# Work function, density of states near the Fermi level and surface energy across a set of films that contain platinum

The table below lists the work function, density of states near the Fermi level and surface energy of 10 films that contain platinum, all calculated with PBEsol in VASP.

\begin{tabular}{lrrrrr}
\hline
crystal & crystal structure & film & work function (eV) & DOS within 0.2 eV of the Fermi level (states/eV per atom) & surface energy (J/m²) \\
\hline
PtTe2(10-10) & CdI2 type & 7.0 Å & 4.89 & 0.2 & 0.5 \\
BaPtSi(001) & P2\_13 & 6.6 Å & 3.18 & 0.5 & 1.1 \\
Al5Ni4Pt(110) & P4/mmm & 8.2 Å & 4.81 & 0.5 & 1.7 \\
GdPt3(111) & Cu3Au type & 7.1 Å & 4.45 & 0.9 & 1.7 \\
PtIrSi2(001) & P2\_1/m & 18.1 Å & 4.79 & 0.2 & 2.2 \\
MnFeNiPt(110) & P4mm & 9.5 Å & 4.73 & 0.8 & 2.3 \\
VNiPt(001) & C2/c & 8.5 Å & 5.13 & 1.1 & 2.4 \\
TaAl2Pt(010) & Pmc2\_1 & 11.3 Å & 4.09 & 0.8 & 2.5 \\
TiNi2Pt2Mo(010) & Cm & 5.5 Å & 4.48 & 0.9 & 2.5 \\
PtRu(100) & Pmn2\_1 & 8.2 Å & 5.04 & 1.5 & 2.9 \\
\hline
\end{tabular}

- Crystals with a higher surface energy mostly have a higher density of states near the Fermi level as well, although this is a tendency rather than a strict rule.
- Compare PtIrSi2(001) with BaPtSi(001). Although PtIrSi2(001) has the higher surface energy of the two (2.2 J/m² against 1.1 J/m²), its density of states near the Fermi level of 0.2 states/eV per atom is lower than the 0.5 states/eV per atom of BaPtSi(001).
- A second exception is MnFeNiPt(110) compared with GdPt3(111): the surface energy of MnFeNiPt(110) is higher (2.3 J/m² against 1.7 J/m²), yet its density of states near the Fermi level is lower (0.8 states/eV per atom against 0.9 states/eV per atom).